The mean nearest-neighbour distance and band gap reported here for 7 crystals of space group I-43d are calculated values. They were obtained with the unnamed code, using r2SCAN.

| crystal | mean nearest-neighbour distance (Å) | band gap (eV) |
|---|---|---|
| Si3N4 | 1.7436 | 4.74 |
| Zr3Ni3Sb4 | 2.6084 | 0.55 |
| La3Pd3As4 | 2.7599 | 0.00 |
| La3Pt3As4 | 2.7721 | 0.00 |
| La3Pt3Sb4 | 2.8810 | 0.00 |
| La3Pt3Bi4 | 2.9419 | 0.00 |
| Pa3Sb4 | 3.1228 | 0.00 |

The mean nearest-neighbour distances and band gaps in the table are broadly anticorrelated: crystals with a larger mean nearest-neighbour distance mostly show a smaller band gap. The mean nearest-neighbour distance ranges from 1.7436 Å for Si3N4 to 3.1228 Å for Pa3Sb4. Descending the group in the series La3Pt3As4 2.7721 Å, La3Pt3Sb4 2.8810 Å, La3Pt3Bi4 2.9419 Å leads to a higher mean nearest-neighbour distance at every step.